# Calculated band gap and net spin moment per atom for crystals that contain oxygen

The table below lists 6 crystals that contain oxygen. For each crystal it gives the band gap and net spin moment per atom. All values were calculated with r2SCAN+D3(BJ)-ATM in the unnamed code. The structures used here were not relaxed with the same method. They were relaxed beforehand with PBEsol.

| crystal | band gap (eV) | net moment per atom (μB) |
|---|---|---|
| K4IrO4 (I4/m) | 1.0 | 0.333 |
| Li2VAlO4 (Pmmn) | 0.7 | 0.250 |
| Mg5CuO6 (Cm) | 0.5 | 0.083 |
| HfTi2NbO8 (Cmm2) | 0.0 | 0.083 |
| TiVO4 (P-42_1m) | 0.0 | 0.167 |
| La2TiGaO6 (P4/mmm) | 0.0 | 0.080 |

Which crystal has the largest net spin moment per atom? The answer is K4IrO4, with 0.333 μB. The smallest net spin moment per atom is found for La2TiGaO6, with 0.080 μB. There is a tendency in the table. Crystals with a larger net spin moment per atom generally show a larger band gap. It holds for most crystals, but not necessarily for all.

Take TiVO4 and Mg5CuO6 as a counterexample. Their net spin moment per atom values are 0.167 μB and 0.083 μB. Their band gap values are 0.0 eV and 0.5 eV. So TiVO4 has the larger net spin moment per atom, but its band gap is smaller. Take the 3 crystals that contain titanium. Their net spin moment per atom averages 0.110 μB. The other crystals average 0.222 μB.